**Computed product of resistivity and mean free path, shear modulus, c-axis Drude plasma energy and elastic constant C13 of crystals that contain aluminium**

Here 6 crystals that contain aluminium are listed with product of resistivity and mean free path, shear modulus, c-axis Drude plasma energy and elastic constant C13. These values were calculated in VASP 6.6.1 with PBEsol.

| crystal | resistivity × mean free path (×10⁻¹⁶ Ω m²) | shear modulus (GPa) | c-axis Drude plasma energy (eV) | C13 (GPa) |
|---|---|---|---|---|
| AlRh2Ir (P4/mmm) | 6.9 | 131.55 | 4.8 | 200.64 |
| NbAl2Ir (P4/mmm) | 11.1 | 75.66 | 3.7 | 143.44 |
| AlNiAg (I4mm) | 8.8 | 47.77 | 5.9 | 120.95 |
| Ta2Al3Co (R-3m) | 12.8 | 118.31 | 3.7 | 113.97 |
| AlAg (I4_1/amd) | 8.5 | 13.79 | 7.5 | 75.92 |
| BaMgAl3 (I-4m2) | 21.7 | 35.79 | 2.9 | 32.67 |

The table shows a tendency. As the shear modulus grows, the elastic constant C13 mostly grows as well. Compare Ta2Al3Co with NbAl2Ir. The shear modulus of Ta2Al3Co is higher: 118.31 GPa against 75.66 GPa. The elastic constant C13 of Ta2Al3Co is lower: 113.97 GPa against 143.44 GPa. The shear modulus is highest for AlRh2Ir (131.55 GPa). It is lowest for AlAg (13.79 GPa).